# Calculated volume per atom and minimum direct gap for crystals that contain titanium

Calculated values of volume per atom and minimum direct gap are given for 13 crystals that contain titanium. The calculations used r2SCAN+D3(BJ) in GPAW. Mean atomic masses are given for reference and follow from the formulae.

\begin{tabular}{lrrrr}
\hline
crystal & structure & mean atomic mass (u) & volume per atom (Å³) & minimum direct gap (eV) \\
\hline
MgTiO3 & P4mm & 24.03 & 12.239 & 3.72 \\
TiAs2O6F2 & P-3m1 & 30.15 & 13.556 & 2.86 \\
TiCl4 & P2/c & 37.93 & 24.352 & 2.76 \\
MgTiS3 & P4mm & 33.67 & 24.431 & 1.74 \\
TiN2O6F2 & P-3m1 & 19.08 & 10.645 & 1.67 \\
TiPbBr6 & P312 & 91.81 & 33.027 & 1.64 \\
MgTiSe3 & P4mm & 61.82 & 28.471 & 1.29 \\
HfTiS4 & P-3m1 & 59.10 & 20.710 & 0.68 \\
TiS2 & P6\_3mc & 37.33 & 19.331 & 0.60 \\
TiSn3Se4S4 & P-3m1 & 70.68 & 23.589 & 0.56 \\
TiS3 & P2\_1/m & 36.01 & 18.352 & 0.54 \\
Zr2TiSe5S & Cm & 73.03 & 23.755 & 0.50 \\
Hf3TiSe8 & C2/m & 101.26 & 24.351 & 0.33 \\
\hline
\end{tabular}

MgTiO3 has the largest minimum direct gap (3.72 eV), while Hf3TiSe8 has the smallest minimum direct gap (0.33 eV). The minimum direct gap and the mean atomic mass broadly run in opposite directions: crystals with a larger minimum direct gap generally have a lower mean atomic mass. TiPbBr6 and TiS3 run against this: TiPbBr6 has the larger minimum direct gap (1.64 eV against 0.54 eV), yet its mean atomic mass is higher, 91.81 u against 36.01 u.